This table collects the lattice parameter a and density of 6 crystals of space group R3m that contain carbon. The values come from r2SCAN calculations carried out in the unnamed plane-wave code. The mean atomic mass follows directly from each formula and is not a calculated quantity.

\begin{tabular}{lrrr}
\hline
crystal & a (Å) & density (g/cm³) & mean atomic mass (u) \\
\hline
Si3C & 3.3952 & 2.726 & 24.1 \\
CuCSN & 3.7882 & 2.977 & 30.4 \\
VSiC2 & 3.0948 & 3.920 & 25.8 \\
NbSiC2 & 3.2020 & 4.894 & 36.3 \\
MoSiC2 & 3.1053 & 5.296 & 37.0 \\
WSiC2 & 3.0995 & 8.433 & 59.0 \\
\hline
\end{tabular}

A higher density generally goes with a higher mean atomic mass. The trend does not hold for VSiC2 against CuCSN. Although VSiC2 has a higher density, 3.920 g/cm³ compared with 2.977 g/cm³, its mean atomic mass of 25.8 u is lower than the 30.4 u of CuCSN.

Density is the mean atomic mass over the volume per atom. The atoms of CuCSN are heavier, but its volume per atom, 17.0 Å³, exceeds that of VSiC2, 10.9 Å³, by enough to make CuCSN the less dense crystal. The highest density in the table belongs to WSiC2 (8.433 g/cm³), the lowest to Si3C (2.726 g/cm³).